Mean nearest-neighbour distance and density across a set of crystals that contain indium

We calculated the mean nearest-neighbour distance and density of 12 crystals that contain indium with PBEsol, running the calculations in VASP. The table gathers the results. The mean atomic mass was not calculated in the usual sense. You can get it from the formula alone.

<table>
<tr><th>crystal</th><th>structure</th><th>mean atomic mass (u)</th><th>mean nearest-neighbour distance (Å)</th><th>density (g/cm³)</th></tr>
<tr><td>Cs2InSbBr6</td><td>Fm-3m</td><td>98.2</td><td>3.067</td><td>4.283</td></tr>
<tr><td>GaIn3Sb4</td><td>P3m1</td><td>112.7</td><td>2.757</td><td>5.648</td></tr>
<tr><td>In2AsP</td><td>Pm</td><td>83.9</td><td>2.574</td><td>5.200</td></tr>
<tr><td>Ga2In4As3P3</td><td>Cm</td><td>76.4</td><td>2.490</td><td>5.096</td></tr>
<tr><td>AlGa3In2As6</td><td>P31m</td><td>76.3</td><td>2.477</td><td>5.177</td></tr>
<tr><td>GaIn4B3Sb8</td><td>P3m1</td><td>96.0</td><td>2.473</td><td>5.916</td></tr>
<tr><td>Al2GaIn2P5</td><td>C2</td><td>50.8</td><td>2.397</td><td>3.807</td></tr>
<tr><td>InF3</td><td>Fm-3m</td><td>43.0</td><td>2.335</td><td>7.277</td></tr>
<tr><td>Al2In3BSb3P3</td><td>P31m</td><td>72.3</td><td>2.327</td><td>4.777</td></tr>
<tr><td>LaSc6InN8</td><td>C2/m</td><td>39.7</td><td>2.215</td><td>5.358</td></tr>
<tr><td>In2O3</td><td>P2_1/m</td><td>55.5</td><td>2.165</td><td>7.590</td></tr>
<tr><td>Ga3In3As2N4</td><td>Cm</td><td>63.3</td><td>2.099</td><td>6.279</td></tr>
</table>

Start by finding the ends of the range. Cs2InSbBr6 has the largest mean nearest-neighbour distance in the table, 3.067 Å, and Ga3In3As2N4 has the smallest mean nearest-neighbour distance, 2.099 Å. As a rough rule, crystals with a higher mean atomic mass also tend to have a larger mean nearest-neighbour distance. Not every pair follows this rule. Ga3In3As2N4 has a higher mean atomic mass than InF3 (63.3 u against 43.0 u), yet its mean nearest-neighbour distance is smaller: 2.099 Å against 2.335 Å.